Crystals that contain chlorine: band gap and maximum zone-centre phonon frequency without LO shift from calculations

Let's start with the table. It holds the band gap and maximum zone-centre phonon frequency without LO shift of 10 crystals that contain chlorine, all computed with PBE in the unnamed plane-wave code.

| crystal | band gap (eV) | max. phonon at Γ, no LO shift (cm⁻¹) |
|---|---|---|
| CuBiCl4 (Cmmm) | 0.91 | 267.1 |
| In2Tl2IBr2Cl (P4mm) | 1.55 | 107.1 |
| CsKPtBr3Cl3 (R3m) | 1.63 | 302.3 |
| Na2SnCl6 (Fm-3m) | 2.32 | 304.8 |
| LiAgCl2 (Pmn2_1) | 2.39 | 323.9 |
| KSn2Cl5 (I4/mcm) | 3.00 | 246.8 |
| Cs2ZrCl6 (Fm-3m) | 3.70 | 307.2 |
| ScClO (P4/nmm) | 4.10 | 600.9 |
| Rb2HfCl6 (Fm-3m) | 4.17 | 318.3 |
| LiH2ClO (Cmcm) | 5.38 | 3380.3 |

If you scan the band gap column, the top value belongs to LiH2ClO with 5.38 eV and the bottom value to CuBiCl4 with 0.91 eV. Roughly speaking, the crystals that have the larger band gap are also the ones with the higher maximum zone-centre phonon frequency without LO shift, though there are exceptions. One pair that breaks the pattern is KSn2Cl5 and CsKPtBr3Cl3. The band gap of KSn2Cl5 is 3.00 eV and that of CsKPtBr3Cl3 is 1.63 eV, yet the maximum zone-centre phonon frequency without LO shift of KSn2Cl5, 246.8 cm⁻¹, is lower than the 302.3 cm⁻¹ of CsKPtBr3Cl3.